The table below lists the maximum atomic spin moment and density of 10 crystals of space group R-3, all calculated with PBE in Quantum ESPRESSO 7.5.

```
crystal     max. spin moment of an atom (μB)  density (g/cm³)
MgCoO3                                 0.705             4.52
Sr2LaRuO6                              1.563             5.62
K2LiOs2O6                              0.244             5.97
GaFeO3                                 3.672             5.61
Na2LiOs2O6                             0.212             7.11
Ca2LaRuO6                              1.559             4.82
ScFeO3                                 3.691             4.44
V2Te3                                  2.025             6.42
Cs2LiOs2O6                             0.129             4.21
Rb2LiOs2O6                             0.245             6.52
```

The maximum atomic spin moment ranges from 0.129 μB for Cs2LiOs2O6 up to 3.691 μB for ScFeO3. In this table the maximum atomic spin moment and the density show no clear relation to each other. The 4 crystals that contain osmium have a mean maximum atomic spin moment of 0.207 μB, the others one of 2.203 μB. With a maximum atomic spin moment of 3.672 μB, GaFeO3 is very close to ScFeO3 at 3.691 μB. Even so, the density of GaFeO3 is 5.61 g/cm³, clearly apart from the 4.44 g/cm³ of ScFeO3.

Whether all of these crystals can be made is not something these calculations show. Some of them exist only on paper.